## Notes on maximum atomic spin moment and minimum direct gap in crystals that contain iron

Below are 7 crystals that contain iron with their maximum atomic spin moment and minimum direct gap. All values were calculated in the unnamed plane-wave code at the r2SCAN level.

\begin{tabular}{lrrr}
\hline
crystal & structure & max. spin moment of an atom (μB) & minimum direct gap (eV) \\
\hline
ScFeO3 & R32 & 3.82 & 2.10 \\
AlFeO3 & R32 & 3.79 & 1.95 \\
InFeO3 & R32 & 3.85 & 1.93 \\
GaFeO3 & R32 & 3.79 & 1.91 \\
CsFeS2 & Immm & 3.27 & 1.62 \\
FeF2 & rutile & 3.39 & 1.28 \\
FeF2 & P4\_2/mnm & 3.39 & 1.28 \\
\hline
\end{tabular}

Most crystals with a larger minimum direct gap have a larger maximum atomic spin moment too, but the trend is not strict. Against the trend, CsFeS2 has a maximum atomic spin moment of 3.27 μB, smaller than the 3.39 μB of FeF2 (rutile), even though its minimum direct gap of 1.62 eV is larger than the 1.28 eV of FeF2 (rutile).